**Crystals of space group P-3m1 and their calculated net spin moment per atom, degree of spin polarisation near the Fermi level and density of states near the Fermi level**

In the table below are the net spin moment per atom, degree of spin polarisation near the Fermi level and density of states near the Fermi level of 9 crystals of space group P-3m1. These values were not taken from elsewhere but calculated by us with PBEsol in SIESTA. All calculations start from structures that had previously been relaxed with PBE. The mean atomic mass in the table is not a result of the calculations but follows directly from the formula.

| crystal | net moment per atom (μB) | degree of spin polarisation (%) | mean atomic mass (u) | DOS within 0.2 eV of the Fermi level (states/eV per atom) |
|---|---|---|---|---|
| Fe3Co2Ni | 2.111 | 75.6 | 57.35 | 1.2 |
| Cs2MnCuI6 | 0.402 | 65.2 | 114.57 | 0.5 |
| Fe5Ni | 2.272 | 64.9 | 56.32 | 1.0 |
| Fe5Pd | 2.291 | 64.8 | 64.27 | 1.0 |
| Fe5Pt | 2.285 | 61.8 | 79.05 | 1.0 |
| Fe2Si | 0.688 | 41.3 | 46.59 | 0.6 |
| MnCdTe2 | 1.225 | 15.2 | 105.64 | 0.3 |
| Cs2MnPtI6 | 0.329 | 8.5 | 127.72 | 0.4 |
| Hf4Cr2BN | 0.565 | 3.9 | 105.35 | 0.9 |

On the whole, crystals with a higher density of states near the Fermi level also tend to have a larger net spin moment per atom, although the trend is not without exceptions. This tendency does not hold everywhere. Fe3Co2Ni has a higher density of states near the Fermi level than Fe5Pd (1.2 states/eV per atom against 1.0 states/eV per atom), yet its net spin moment per atom of 2.111 μB is smaller than the 2.291 μB of Fe5Pd. Among these crystals, Fe3Co2Ni has the highest density of states near the Fermi level, at 1.2 states/eV per atom, while MnCdTe2 has the lowest, at 0.3 states/eV per atom.